### Calculated density, formation energy and lattice parameter a for crystals of space group R3c that contain oxygen

Using SevenNet with SevenNet-l3i5, we obtained the density, formation energy and lattice parameter a of 15 crystals of space group R3c that contain oxygen, listed in the table below.

\begin{tabular}{lrrr}
\hline
crystal & density (g/cm³) & formation energy (eV/atom) & a (Å) \\
\hline
ScAlO3 & 4.0 & -3.231 & 5.106 \\
NaNbO3 & 4.3 & -2.420 & 5.576 \\
YScO3 & 4.6 & -3.524 & 5.603 \\
TiZnO3 & 5.0 & -2.358 & 5.145 \\
ZrZnO3 & 5.6 & -2.494 & 5.382 \\
CdTiO3 & 5.9 & -2.233 & 5.417 \\
NbCuO3 & 5.9 & -1.799 & 5.258 \\
ZnGeO3 & 6.2 & -1.475 & 5.094 \\
TiRuO3 & 6.3 & -1.890 & 5.027 \\
NaTaO3 & 6.8 & -2.651 & 5.553 \\
ScBiO3 & 7.2 & -2.366 & 5.771 \\
MgHfO3 & 7.2 & -3.188 & 5.304 \\
LuAlO3 & 8.0 & -3.327 & 5.236 \\
HfZnO3 & 8.2 & -2.640 & 5.343 \\
SnPbO3 & 8.8 & -1.389 & 5.863 \\
\hline
\end{tabular}

Sorting the crystals by density gives no recognizable pattern in the lattice parameter a. The lattice parameter a does not vary monotonically in the series TiZnO3 5.145 Å, ZrZnO3 5.382 Å, HfZnO3 5.343 Å, in which only one element changes down a group. The 3 crystals that contain titanium have a mean lattice parameter a of 5.196 Å, the others one of 5.424 Å. No crystal in the table exceeds the lattice parameter a of SnPbO3, and none falls below that of TiRuO3.